This table gathers calculated values of density of states near the Fermi level, density and mean nearest-neighbour distance for 9 crystals of space group Pnnm. The calculations used PBEsol and were run in VASP. The mean atomic mass comes from the formula alone and needs no calculation.

| crystal | DOS within 0.2 eV of the Fermi level (states/eV per atom) | density (g/cm³) | mean nearest-neighbour distance (Å) | mean atomic mass (u) |
|---|---|---|---|---|
| PtAs2 | 0.119 | 10.3 | 2.46 | 115.0 |
| CoSb2 | 0.312 | 8.6 | 2.52 | 100.8 |
| CuPtGe2 | 0.344 | 10.5 | 2.49 | 101.0 |
| PtS2 | 0.420 | 8.2 | 2.38 | 86.4 |
| FeSb2 | 0.502 | 8.6 | 2.52 | 99.8 |
| VS2 | 0.530 | 4.1 | 2.31 | 38.4 |
| CoCuGe2 | 0.534 | 8.0 | 2.40 | 66.9 |
| CoS2 | 0.546 | 5.0 | 2.19 | 41.0 |
| RhS2 | 0.712 | 5.8 | 2.34 | 55.7 |

Crystals with a larger mean nearest-neighbour distance tend to have a higher density as well. For CoSb2 and PtAs2 the pattern is reversed: CoSb2 leads in mean nearest-neighbour distance (2.52 Å against 2.46 Å), yet its density is lower (8.6 g/cm³ against 10.3 g/cm³).